In the table I have put together the minimum optical phonon frequency, mean nearest-neighbour distance, maximum zone-centre phonon frequency without LO shift and density of 15 crystals of space group P-4m2. I calculated every value myself in GPAW at the PBEsol level.

```
crystal      min. optical phonon at Γ (cm⁻¹)  mean nearest-neighbour distance (Å)  max. phonon at Γ, no LO shift (cm⁻¹)  density (g/cm³)
B2BiAs                                126.29                               2.1693                                634.68              7.6
Al4AsP3                                91.94                               2.3864                                457.25              2.7
Ga4AsP3                                72.04                               2.3899                                380.69              4.4
Si2GeSn                                71.28                               2.4724                                376.62              4.3
Co2IN                                  68.73                               2.0221                                613.45              7.0
AlBSb2                                 64.41                               2.4091                                510.56              5.1
InAlSb2                                47.59                               2.7079                                308.98              5.1
In4SbAsP2                              39.30                               2.6040                                305.01              5.3
NaAgHgTe2                              32.85                               2.8759                                203.17              6.6
In3AgSb2Te2                            28.89                               2.7783                                179.40              5.9
In3AgP2Te2                             27.25                               2.6234                                301.43              5.5
GaIn5Bi6                               23.67                               3.0791                                126.65              9.2
Hg2SeS                                 21.38                               2.5870                                228.05              7.8
Hg2TeS                                 19.60                               2.6425                                213.72              7.8
ZrPCl                                 -47.98                               2.6063                                326.04              4.2
```

At the top of the range for mean nearest-neighbour distance is GaIn5Bi6 with 3.0791 Å, and at the bottom is Co2IN with 2.0221 Å. When I compared the mean nearest-neighbour distance with the maximum zone-centre phonon frequency without LO shift, a larger mean nearest-neighbour distance was most of the time linked to a lower maximum zone-centre phonon frequency without LO shift. For InAlSb2 and Hg2SeS, the relation is reversed. The mean nearest-neighbour distance of InAlSb2 is larger (2.7079 Å against 2.5870 Å), but its maximum zone-centre phonon frequency without LO shift is higher (308.98 cm⁻¹ against 228.05 cm⁻¹). Some frequencies in the table are negative. These are imaginary frequencies, and they show that the structure is not stable as it is.